Calculated shear modulus, band gap and elastic constant C11 of crystals of space group P3m1

For 8 crystals of space group P3m1, we collect here the shear modulus, band gap and elastic constant C11 as calculated with PW91 using SIESTA.

```
crystal,shear modulus (GPa),band gap (eV),C11 (GPa)
MgCdTe2,11.5,1.27,51.92
Si2SnC3,133.1,0.72,365.61
CdHgS2,16.7,0.46,90.10
Si2PbC3,111.9,0.36,318.57
SiSn,37.3,0.29,111.58
GaAlSb2,28.0,0.17,89.21
MgGeN2,65.0,0.00,219.52
MgSnN2,54.1,0.00,189.33
```

The band gap does not follow the shear modulus in any clear way across this set.